Calculations with r2SCAN in VASP gave the effective electron mass and lattice thermal conductivity at 300 K of 8 crystals that contain germanium. The table shows the results.

| crystal | structure | electron mass (mₑ) | lattice thermal conductivity at 300 K (W/(m K)) |
|---|---|---|---|
| GeTe | R3m | 0.19 | 3.35 |
| NbRhGe | half-Heusler | 0.22 | 34.80 |
| SiGe | zinc blende | 0.26 | 135.61 |
| Si7GeC8 | F-43m | 0.31 | 204.67 |
| Sr6GeO8 | Fm-3m | 0.39 | 4.64 |
| Ca6GeO8 | Fm-3m | 0.42 | 9.85 |
| Si3GeO8 | C2/m | 0.47 | 46.09 |
| HfGeO4 | I4_1/a | 0.78 | 12.20 |

Knowing the lattice thermal conductivity at 300 K of a crystal here says little about its effective electron mass. Si7GeC8 has the highest lattice thermal conductivity at 300 K in the table, 204.67 W/(m K). GeTe has the lowest, 3.35 W/(m K). A mean lattice thermal conductivity at 300 K of 128.79 W/(m K) holds for the 3 crystals that contain silicon. The other crystals have a mean lattice thermal conductivity at 300 K of 12.97 W/(m K).